This table gives 8 crystals that contain cadmium and their basal-plane lattice thermal conductivity at 300 K and elastic constant C13. All values come from PET-OMat-S calculations run in UPET 0.3.1.

```
crystal,structure,basal-plane lattice thermal conductivity at 300 K (W/(m K)),C13 (GPa)
Al4CdAs4Te,R3m,10.86,30.84
ZnCd3Te4,P3m1,3.31,21.68
MgCdHgTe3,P3m1,2.29,21.69
AlInCdO4,R3m,12.09,114.03
MgCd5Te4Se2,P3m1,3.28,24.83
Mg2ZnCdTe4,P3m1,4.44,21.66
CdAs2O6,P-31m,11.03,61.20
Al4CdAs4S,R3m,21.42,33.33
```

Of the crystals in the table, AlInCdO4 has the highest elastic constant C13, at 114.03 GPa. Mg2ZnCdTe4 has the lowest, at 21.66 GPa. The elastic constant C13 and the basal-plane lattice thermal conductivity at 300 K tend to rise together. A higher elastic constant C13 usually goes with a higher basal-plane lattice thermal conductivity at 300 K. Compare MgCdHgTe3 and Mg2ZnCdTe4. The elastic constant C13 is 21.69 GPa for MgCdHgTe3 and 21.66 GPa for Mg2ZnCdTe4. The basal-plane lattice thermal conductivity at 300 K is 2.29 W/(m K) for MgCdHgTe3 and 4.44 W/(m K) for Mg2ZnCdTe4. So MgCdHgTe3 has the higher elastic constant C13 but the lower basal-plane lattice thermal conductivity at 300 K. Averaged over the 5 crystals that contain tellurium, the elastic constant C13 is 24.14 GPa. Averaged over the others, it is 69.52 GPa.

Whether all of these crystals can be made is not shown by such calculations. Some of them exist only on paper.